## Calculated mean nearest-neighbour distance, density and formation energy of crystals of space group P6_3/mmc that contain palladium

The table lists the mean nearest-neighbour distance, density and formation energy of 6 crystals of space group P6_3/mmc that contain palladium, as calculated with PET-OMAD-S in UPET.

```
crystal	mean nearest-neighbour distance (Å)	density (g/cm³)	formation energy (eV/atom)
Pd2Si	2.52	9.616	-0.6053
HfAlPd2	2.63	10.497	-0.8459
ZnPd3	2.70	11.254	-0.3183
HfPd3	2.77	13.352	-0.8911
HgPd3	2.78	13.755	-0.1626
Ag3Pd	2.81	11.119	-0.0333
```

At the top of the range in mean nearest-neighbour distance stands Ag3Pd with 2.81 Å. At the bottom stands Pd2Si with 2.52 Å. In general, the density is higher where the mean nearest-neighbour distance is larger. An exception is seen for Ag3Pd and HfPd3: Ag3Pd has the larger mean nearest-neighbour distance of the two (2.81 Å against 2.77 Å), yet its density is lower (11.119 g/cm³ against 13.352 g/cm³).